This report covers 10 films with (10-10) faces. Their electron affinity and minimum direct gap were obtained from LDA calculations carried out with CP2K 2026.2. We did not relax the structures with the same method. They had been relaxed with PBEsol before these calculations.

\begin{tabular}{lrrrr}
\hline
crystal & crystal structure & film & electron affinity (eV) & minimum direct gap (eV) \\
\hline
AlInCu2O4(10-10) & P-3m1 & 10.6 Å & 5.0 & 0.79 \\
VAlC2(10-10) & P6\_3mc & 5.7 Å & 5.1 & 0.49 \\
InAs(10-10) & wurtzite & 7.4 Å & 4.2 & 0.78 \\
GaSb(10-10) & wurtzite & 11.2 Å & 4.2 & 0.60 \\
GaAs(10-10) & wurtzite & 13.9 Å & 4.2 & 0.70 \\
AlInO3(10-10) & P6\_3/mmc & 11.3 Å & 4.7 & 1.32 \\
MgO(10-10) & P6\_3/mmc & 18.1 Å & 2.5 & 3.09 \\
KTlCl2(10-10) & P-3m1 & 7.5 Å & 2.8 & 3.55 \\
AlAs(10-10) & wurtzite & 13.9 Å & 4.0 & 1.65 \\
SnC(10-10) & wurtzite & 6.1 Å, H-capped & 2.1 & 2.72 \\
\hline
\end{tabular}

The largest minimum direct gap belongs to KTlCl2(10-10) (3.55 eV), the smallest minimum direct gap to VAlC2(10-10) (0.49 eV). There is a tendency in the table: a larger electron affinity mostly comes with a smaller minimum direct gap. An example that breaks the trend is AlInCu2O4(10-10), which has a larger electron affinity than GaSb(10-10) (5.0 eV and 4.2 eV) but a minimum direct gap that is larger (0.79 eV and 0.60 eV).